Here we compare 6 crystals of space group P2/m by their minimum direct gap and lattice parameter a. Every value comes from an r2SCAN+rVV10 calculation in VASP.

```
crystal    minimum direct gap (eV)  a (Å)
Cu7AuO4                      0.646  4.290
YSc2AlN4                     0.661  5.532
YAlIn2N4                     1.234  5.574
HfTiS4                       0.728  5.791
HfPtSe2S2                    0.974  6.070
ScAgBr4                      1.661  6.223
```

Where the lattice parameter a is larger, the minimum direct gap tends to be larger too. Compare HfTiS4 with YAlIn2N4. The lattice parameter a is larger for HfTiS4, 5.791 Å against 5.574 Å, and still the minimum direct gap of HfTiS4 is smaller: 0.728 eV against 1.234 eV. ScAgBr4 has the largest minimum direct gap in the table, 1.661 eV, while Cu7AuO4 has the smallest, 0.646 eV.